Calculated band gaps of crystals that contain hafnium

We calculated the band gaps of 11 crystals that contain hafnium with WC in GPAW and give the results in the table. All structures used here come from an earlier relaxation with PBEsol. The mean atomic mass needs no calculation of the crystal. It is fixed by the chemical formula.

| crystal | structure | band gap (eV) | mean atomic mass (u) |
|---|---|---|---|
| Y2HfTiO7 | Cm | 4.2 | 46.9 |
| Mg4ZrHfO8 | C2/m | 4.0 | 35.4 |
| HfSiO4 | I4_1md | 3.1 | 45.1 |
| Sr2HfTiO6 | I4/m | 2.7 | 49.8 |
| ZrHf2TiO8 | P2/m | 2.4 | 52.0 |
| Li2HfWO6 | P4/m | 2.2 | 47.2 |
| ZrHf2CN2 | P3m1 | 0.0 | 81.4 |
| Hf2VCo | P4/mmm | 0.0 | 116.7 |
| HfCrAlN3 | I4mm | 0.0 | 49.9 |
| HfV2N3 | I4/mmm | 0.0 | 53.7 |
| ZrHf2B2C | P3m1 | 0.0 | 80.3 |

The mean atomic mass and the band gap tend to run against each other. A higher mean atomic mass usually comes with a smaller band gap. Compare Y2HfTiO7 and Mg4ZrHfO8: the mean atomic mass is 46.9 u for Y2HfTiO7 and 35.4 u for Mg4ZrHfO8, while the band gap is 4.2 eV and 4.0 eV. So here the higher mean atomic mass goes with the larger band gap.